Table: minimum direct gaps of crystals that contain tungsten

Calculated minimum direct gaps for 15 crystals that contain tungsten are tabulated here. Method: PBE0@PBE, program: GPAW. Before these runs, all structures were relaxed using r2SCAN. Unlike the other columns, the mean atomic mass needs no calculation: the formula fixes it.

| crystal | minimum direct gap (eV) | mean atomic mass (u) |
|---|---|---|
| WSO6 (Cmmm) | 3.5 | 39 |
| W3MoO12 (Amm2) | 2.6 | 52 |
| WMoO6 (Imma) | 2.4 | 47 |
| WSnO5 (Pmn2_1) | 3.7 | 55 |
| Ba2ZnWO6 (Fm-3m) | 5.6 | 62 |
| WPb2O5 (C2/m) | 5.1 | 85 |
| WTeO6 (Cmmm) | 3.6 | 51 |
| WSnO5 (Pm) | 3.4 | 55 |
| WO3 (Cmcm) | 3.7 | 58 |
| Ba3WO6 (R-3) | 5.5 | 69 |
| WMoO6 (Cmmm) | 2.5 | 47 |
| WPbO4 (I4_1/a) | 5.4 | 76 |
| La2WO6 (P2_12_12_1) | 5.9 | 62 |
| In6WO12 (R-3) | 4.4 | 56 |
| WSnO5 (Cm) | 4.8 | 55 |

Crystals with a larger minimum direct gap mostly have a higher mean atomic mass. Not every pair follows this. For La2WO6 the minimum direct gap is 5.9 eV, for WPb2O5 it is 5.1 eV, yet the mean atomic mass of La2WO6, at 62 u, is lower than the 85 u of WPb2O5. The 3 crystals that contain molybdenum have a mean minimum direct gap of 2.5 eV. The others average 4.5 eV.